For 7 crystals that contain sodium, the band gaps were calculated with VASP at the TASK level and are given in the table. All structures used here had previously been relaxed with r2SCAN. The mean atomic mass depends only on the formula and is therefore not a calculated result. These results do not indicate whether every listed crystal can be made. Some of the crystals exist only on paper.

```
crystal         structure  mean atomic mass (u)  band gap (eV)
NaLuRhSb            F-43m                 105.7            0.4
Na2LiLu3Rh3Sb3       Imm2                 104.3            0.6
Na2HgSnTe2S2         Fmm2                  85.6            0.9
NaNbO3               P4mm                  32.8            2.6
NaTaO3                R3c                  50.4            4.0
NaMg2AlTe4          I-42m                  76.1            4.1
NaAlS2              I-42d                  28.5            5.8
```

The band gap ranges from 0.4 eV for NaLuRhSb to 5.8 eV for NaAlS2. The band gap and the mean atomic mass tend to change in opposite directions: crystals with a larger band gap mostly have a lower mean atomic mass. The trend is broken by NaMg2AlTe4 and NaNbO3. With 4.1 eV, NaMg2AlTe4 has a larger band gap than NaNbO3 with 2.6 eV, but the mean atomic mass of NaMg2AlTe4 (76.1 u) is higher than that of NaNbO3 (32.8 u).